### Computed distance to the site's neighbours, substitution energy and change in volume per atom for lithium-doped crystals

The following table gives calculated distance to the site's neighbours, substitution energy and change in volume per atom for 11 lithium-doped crystals. The calculations used SevenNet-l3i5 and were carried out in SevenNet 0.13.0.

| crystal | crystal structure | defect | mean distance to neighbours (Å) | substitution energy (eV) | change in volume (%) |
|---|---|---|---|---|---|
| NaMgBO3 | C2/c | Li-doped, cell of 36 atoms | 2.4526 | -0.031 | -0.9 |
| CoSi | CsCl type | Li-doped, cell of 32 atoms | 2.4934 | 0.327 | 0.7 |
| Co | hcp | Li-doped, cell of 36 atoms | 2.5221 | -0.145 | 0.4 |
| Al8Cu3Ru | C222 | Li-doped, cell of 36 atoms | 2.6159 | 0.563 | 0.8 |
| Al4CuRh | I422 | Li-doped, cell of 24 atoms | 2.6179 | 0.492 | 0.5 |
| Cd5Te4S | R3m | Li-doped, cell of 30 atoms | 2.6573 | -0.640 | -1.3 |
| Al4CuW | Cmme | Li-doped, cell of 36 atoms | 2.6703 | 0.498 | 0.3 |
| AuIrMo6 | Pm-3 | Li-doped, cell of 32 atoms | 2.7881 | 0.587 | -0.8 |
| AuSb2 | Pa-3 | Li-doped, cell of 24 atoms | 2.8138 | -0.251 | -0.8 |
| YAlNi | P-62m | Li-doped, cell of 27 atoms | 2.9143 | 1.184 | 2.0 |
| Mg | hcp | Li-doped, cell of 36 atoms | 3.1656 | -0.087 | -0.5 |

The distance to the site's neighbours spans a range from 2.4526 Å for Li-doped NaMgBO3 up to 3.1656 Å for Li-doped Mg. Comparing the distance to the site's neighbours column with the substitution energy column, we find no clear pattern between the two. Compare Li-doped Cd5Te4S (distance to the site's neighbours 2.6573 Å) with Li-doped Al4CuW (distance to the site's neighbours 2.6703 Å). The distance to the site's neighbours is nearly the same, yet the substitution energy is -0.640 eV in one case and 0.498 eV in the other.

Each defect is taken as neutral, and its energy is given for exchange of atoms with the pure elements.